Crystals of space group Pm that contain tin: calculated lattice parameter b and density of states near the Fermi level

This table collects our PBE results for the lattice parameter b and density of states near the Fermi level of 11 crystals of space group Pm that contain tin. We run all calculations in VASP.

| crystal | b (Å) | DOS within 0.2 eV of the Fermi level (states/eV per atom) |
|---|---|---|
| Ni2Pd2Si3Sn | 3.53 | 0.30 |
| Cu3Au2PdSn2 | 4.47 | 0.29 |
| Si3GeSn4 | 4.29 | 0.08 |
| Fe3Mo3GeSn | 4.48 | 0.65 |
| NiCu2Ag3Sn2 | 4.57 | 0.39 |
| Ti2V2Si3Sn | 3.71 | 0.74 |
| Ni3Au3Sn2 | 4.29 | 0.55 |
| In2Cu3PdSn2 | 4.32 | 0.33 |
| Cu2AgSn | 4.48 | 0.26 |
| Cu3Ag2PdSn2 | 4.59 | 0.31 |
| Cd3HgPd3Sn | 4.50 | 0.33 |

The density of states near the Fermi level ranges from 0.08 states/eV per atom for Si3GeSn4 to 0.74 states/eV per atom for Ti2V2Si3Sn. We find no clear link between lattice parameter b and density of states near the Fermi level here. We find nearly the same lattice parameter b for Cu3Au2PdSn2 and Fe3Mo3GeSn, 4.47 Å and 4.48 Å, while their values of density of states near the Fermi level, 0.29 states/eV per atom and 0.65 states/eV per atom, differ clearly.